# Calculated Fermi velocity and density of states near the Fermi level for crystals that contain nickel

11 crystals that contain nickel with their Fermi velocity and density of states near the Fermi level, calculated with PBEsol in VASP.

| crystal | mean Fermi velocity (×10⁵ m/s) | DOS within 0.2 eV of the Fermi level (states/eV per atom) |
|---|---|---|
| Ni2PdPt (R3m) | 2.8 | 1.54 |
| FeNi2Rh (F-43m) | 1.8 | 1.36 |
| Co2NiGe (Heusler) | 2.2 | 1.30 |
| CoNiPt2 (Cmmm) | 3.0 | 1.26 |
| AlNiRu2 (F-43m) | 1.6 | 1.20 |
| Ni2AgAu (Pmm2) | 2.4 | 1.17 |
| NiRu2Mo (P2/m) | 2.9 | 1.14 |
| NiCu2Ir (P4mm) | 2.8 | 1.04 |
| Ni2AuGe (Heusler) | 5.8 | 0.58 |
| AlNiAgPt (F-43m) | 5.9 | 0.51 |
| AlNiCuIr (Pmmm) | 3.8 | 0.43 |

Ni2PdPt has the highest density of states near the Fermi level (1.54 states/eV per atom), and AlNiCuIr has the lowest density of states near the Fermi level (0.43 states/eV per atom). Where Fermi velocity is higher, density of states near the Fermi level is mostly lower. Ni2PdPt and AlNiRu2 go against this. Ni2PdPt has the higher Fermi velocity (2.8 ×10⁵ m/s against 1.6 ×10⁵ m/s) but a higher density of states near the Fermi level (1.54 states/eV per atom against 1.20 states/eV per atom). The 3 crystals that contain aluminium have a mean density of states near the Fermi level of 0.71 states/eV per atom, the others 1.17 states/eV per atom.